# Crystals that contain platinum: mean nearest-neighbour distance, density of states near the Fermi level, maximum zone-centre phonon frequency without LO shift and density

I calculated the mean nearest-neighbour distance, density of states near the Fermi level, maximum zone-centre phonon frequency without LO shift and density for 6 crystals that contain platinum with r2SCAN, using GPAW 26.7.0, and list the results below.

| crystal | structure | mean nearest-neighbour distance (Å) | DOS within 0.2 eV of the Fermi level (states/eV per atom) | max. phonon at Γ, no LO shift (cm⁻¹) | density (g/cm³) |
|---|---|---|---|---|---|
| Hg2Pt | P4/mmm | 2.809 | 0.3 | 160 | 14.7 |
| CoPt | P4/mmm | 2.664 | 0.8 | 209 | 15.7 |
| NiPt | CsCl type | 2.565 | 1.5 | 213 | 16.2 |
| Ga2Pt | antifluorite | 2.570 | 0.4 | 169 | 10.6 |
| Pt3Sn | Cu3Au type | 2.851 | 0.3 | 171 | 17.8 |
| Co3Pt | Cu3Au type | 2.587 | 0.7 | 223 | 12.6 |

Crystals with a larger mean nearest-neighbour distance mostly have a lower density of states near the Fermi level. CoPt goes against this. Its mean nearest-neighbour distance is larger than that of Ga2Pt (2.664 Å against 2.570 Å), yet its density of states near the Fermi level is higher (0.8 states/eV per atom against 0.4 states/eV per atom).